# Table of maximum zone-centre phonon frequency without LO shift, mean nearest-neighbour distance and density for crystals that contain caesium

The data set covers 12 crystals that contain caesium. For each crystal it gives maximum zone-centre phonon frequency without LO shift, mean nearest-neighbour distance and density, calculated with PET-MAD-S 1.6 using UPET 0.3.1.

```
crystal              max. phonon at Γ, no LO shift (cm⁻¹)  mean nearest-neighbour distance (Å)  density (g/cm³)
CsHg4As3 (P4/mmm)                                     135                                2.896              8.3
CsSr2AsI2 (P-6m2)                                     166                                3.381              4.3
Cs2IF (P4/mbm)                                        189                                3.159              4.2
CsAu2Cl3 (Cmcm)                                       273                                2.681              5.9
Cs2AuSbBr6 (P4/mmm)                                   149                                2.968              4.9
Cs2SiTe4 (P-1)                                        407                                2.898              4.3
CsHfTlF6 (P3m1)                                       568                                2.205              6.3
Cs3HBr2 (P-6m2)                                       524                                3.486              3.6
CsRbCl2 (P4/mmm)                                      157                                3.473              3.6
CsCl (rock salt)                                      102                                3.494              3.3
Cs3Tl2Cl5 (P4/mmm)                                    168                                3.452              5.0
CsAsI4 (Cmmm)                                         184                                3.016              3.9
```

The density ranges from 3.3 g/cm³ for CsCl to 8.3 g/cm³ for CsHg4As3. Where the density is higher, the mean nearest-neighbour distance is usually smaller. Compare Cs3Tl2Cl5 with CsAsI4. The density of Cs3Tl2Cl5, 5.0 g/cm³, is higher than the 3.9 g/cm³ of CsAsI4. The mean nearest-neighbour distance of Cs3Tl2Cl5, 3.452 Å, is larger than the 3.016 Å of CsAsI4. This goes against the tendency.